## Minimum optical phonon frequency, elastic constant C11 and lattice parameter a calculated for crystals of space group P3m1 that contain nitrogen

In this example, 16 crystals of space group P3m1 that contain nitrogen are compared. Their minimum optical phonon frequency, elastic constant C11 and lattice parameter a were calculated with PBEsol, using VASP 6.6.1.

| crystal | min. optical phonon at Γ (cm⁻¹) | C11 (GPa) | a (Å) |
|---|---|---|---|
| HfWCN | 126.7 | 573.2 | 2.970 |
| Sc3Ga2InN6 | 75.0 | 402.0 | 3.411 |
| ScIn2N3 | 70.3 | 228.5 | 3.503 |
| Ga2PN | 88.9 | 179.6 | 3.503 |
| Ga3InAs2N2 | 30.3 | 134.6 | 3.633 |
| AlGa2PN2 | 94.7 | 213.7 | 3.358 |
| AlGa2As2N | 53.9 | 134.7 | 3.706 |
| MgSiSbN | 107.2 | 131.1 | 3.753 |
| HfNbV2N4 | 109.7 | 577.9 | 2.903 |
| GaBN2 | 259.3 | 399.1 | 2.873 |
| InBAsN | 91.4 | 224.1 | 3.434 |
| ScAlIn2N4 | 67.9 | 233.4 | 3.427 |
| AlSb2P2N | 31.7 | 115.1 | 3.773 |
| YGaInN3 | 78.7 | 295.4 | 3.280 |
| Al4PN3 | 97.9 | 249.5 | 3.265 |
| MgSnN2 | 126.5 | 215.8 | 3.420 |

When the crystals are compared in pairs, the one with the larger lattice parameter a usually has the lower minimum optical phonon frequency. Not all crystals follow the trend, as MgSiSbN and Sc3Ga2InN6 show. The lattice parameter a is larger for MgSiSbN (3.753 Å versus 3.411 Å), but the minimum optical phonon frequency of MgSiSbN, 107.2 cm⁻¹, is higher than that of Sc3Ga2InN6, 75.0 cm⁻¹. A further exception is found for MgSnN2 and YGaInN3. The larger lattice parameter a is held by MgSnN2 (3.420 Å against 3.280 Å), yet its minimum optical phonon frequency is higher: 126.5 cm⁻¹ compared with 78.7 cm⁻¹ for YGaInN3.